The densities of states near the Fermi level below are computed values. We got them with revTPSS in VASP, for 15 crystals that contain boron. The structures weren't relaxed with the same method. That was done beforehand with PBEsol. The mean atomic mass isn't a calculated result. It follows straight from the formula.

```
crystal     structure  DOS within 0.2 eV of the Fermi level (states/eV per atom)  mean atomic mass (u)
Ga2BSb3          P3m1                                                       0.05                  85.9
YScBN3           I4mm                                                       0.05                  31.1
WB4              Immm                                                       0.08                  45.4
MoB4             Immm                                                       0.08                  27.8
CrB4             Immm                                                       0.10                  19.0
YMg2B6           Cmmm                                                       0.19                  22.5
AlBAsN           Pmm2                                                       0.20                  31.7
Al2GaBSb3N       Amm2                                                       0.21                  64.2
InB4Sb5           R3m                                                       0.24                  76.7
InBAsN           Pmm2                                                       0.27                  53.6
NiPdB2         Pmn2_1                                                       0.37                  46.7
CoNiB2         Pmn2_1                                                       0.44                  34.8
TiB              Pnma                                                       0.48                  29.3
FeCoPt2B2        Fmm2                                                       0.63                  87.8
FeCoNi2B2        Fmm2                                                       0.84                  42.3
```

What about the density of states near the Fermi level and the mean atomic mass? In this table I don't see a clear link between them. Average the density of states near the Fermi level over the 3 crystals that contain cobalt. You get 0.64 states/eV per atom. Over the rest, 0.19 states/eV per atom.